The rows hold 21 crystals that contain selenium. Their density, band gap and mean nearest-neighbour distance are calculated values, obtained with HSE06 in VASP. Unlike the other values, mean atomic mass is taken directly from the formula.

| crystal | structure | density (g/cm³) | mean atomic mass (u) | band gap (eV) | mean nearest-neighbour distance (Å) |
|---|---|---|---|---|---|
| AgAu2PSe4 | I-42m | 7.111 | 106.1 | 0.42 | 2.3883 |
| Cu2ZnSnSe4 | I-4 | 5.551 | 78.4 | 0.90 | 2.4590 |
| Cu2HgSnSe3S | Cm | 6.182 | 89.4 | 0.52 | 2.4179 |
| In2CuBiSe2 | I-4m2 | 6.300 | 110.0 | 0.00 | 2.6120 |
| Mg3ZnSe2S2 | Cmm2 | 3.165 | 45.0 | 3.45 | 2.4378 |
| Zn5HgSe2S4 | P3m1 | 5.121 | 67.8 | 1.85 | 2.3820 |
| Mg4SeO3 | Pm-3m | 3.732 | 28.0 | 4.67 | 2.3189 |
| ZnHgSeS | P3m1 | 6.377 | 94.3 | 1.23 | 2.4339 |
| MnSe | zinc blende | 4.199 | 67.0 | 1.61 | 2.5813 |
| Ga2TeSe2 | I4_1md | 4.800 | 85.0 | 2.66 | 2.4557 |
| SnPbSe2 | R3m | 6.789 | 121.0 | 0.89 | 2.8798 |
| Sr2Cu2SeSF2 | P4mm | 5.273 | 56.4 | 2.60 | 2.4614 |
| GaAgHg2SeS3 | Cm | 6.345 | 94.2 | 1.05 | 2.4093 |
| Sn2PbSe3 | P-3m1 | 6.763 | 113.6 | 0.00 | 3.0216 |
| Zr2Hf2SeS7 | Cm | 4.928 | 70.2 | 1.13 | 2.5532 |
| MgSe | rock salt | 4.223 | 51.6 | 2.66 | 2.7281 |
| GaCd2AgSe4 | I-42m | 5.514 | 89.8 | 1.44 | 2.5135 |
| LiInCd2Se4 | I-42m | 4.964 | 82.8 | 2.10 | 2.5942 |
| ZnCuAgSnSe4 | P1 | 5.579 | 83.9 | 0.97 | 2.4911 |
| Ga4Te5Se | P1 | 5.304 | 99.6 | 1.57 | 2.5394 |
| ZnIn2SeS3 | Cm | 4.444 | 67.2 | 2.26 | 2.4136 |

The highest density belongs to AgAu2PSe4 (7.111 g/cm³), and the lowest density to Mg3ZnSe2S2 (3.165 g/cm³). Sort the rows by mean atomic mass, and the density mostly rises along with it. One exception is Ga2TeSe2. Its mean atomic mass is higher than that of Sr2Cu2SeSF2, 85.0 u against 56.4 u. Yet its density is lower, 4.800 g/cm³ against 5.273 g/cm³. Ga2TeSe2 is less dense than Sr2Cu2SeSF2, although its atoms are heavier. They take up more room: 29.41 Å³ per atom, against 17.77 Å³. Density is mean atomic mass over volume per atom, so this explains it fully. The crystals that contain magnesium, 3 of them, have a mean density of 3.707 g/cm³. For those that do not, it is 5.641 g/cm³.